## Results for crystals of space group Pmn2_1: longitudinal speed of sound, volume per atom, shear modulus and maximum zone-centre phonon frequency without LO shift

This page collects calculated longitudinal speed of sound, volume per atom, shear modulus and maximum zone-centre phonon frequency without LO shift for 11 crystals of space group Pmn2_1. The calculations used PET-MAD-S 1.6 as implemented in UPET.

| crystal | longitudinal speed of sound (km/s) | volume per atom (Å³) | shear modulus (GPa) | max. phonon at Γ, no LO shift (cm⁻¹) |
|---|---|---|---|---|
| IrAsS | 5.32 | 16.964 | 93 | 361.63 |
| NbMoO4 | 7.48 | 11.386 | 91 | 686.10 |
| OsTeSe | 4.86 | 21.018 | 90 | 254.79 |
| IrSbS | 4.86 | 19.500 | 79 | 335.83 |
| Li2AlCuN2 | 7.55 | 9.337 | 76 | 778.45 |
| IrBiS | 4.41 | 20.615 | 74 | 329.45 |
| TiWO5 | 6.10 | 13.085 | 51 | 992.87 |
| ZrTiSn2 | 4.74 | 21.780 | 49 | 231.99 |
| Ag2PdSn | 3.67 | 17.722 | 28 | 165.25 |
| InCuSe2 | 3.79 | 24.640 | 19 | 233.22 |
| AgBiF4 | 3.32 | 14.227 | 18 | 395.33 |

There is a general tendency for the maximum zone-centre phonon frequency without LO shift to be lower in crystals where the volume per atom is larger. OsTeSe and Ag2PdSn break the pattern. OsTeSe has the larger volume per atom, 21.018 Å³ to 17.722 Å³, but its maximum zone-centre phonon frequency without LO shift is higher, 254.79 cm⁻¹ to 165.25 cm⁻¹. Replacing the element by the next one down its group lowers the maximum zone-centre phonon frequency without LO shift every time: IrAsS 361.63 cm⁻¹, IrSbS 335.83 cm⁻¹, IrBiS 329.45 cm⁻¹. Across the table the maximum zone-centre phonon frequency without LO shift ranges from 165.25 cm⁻¹ for Ag2PdSn to 992.87 cm⁻¹ for TiWO5.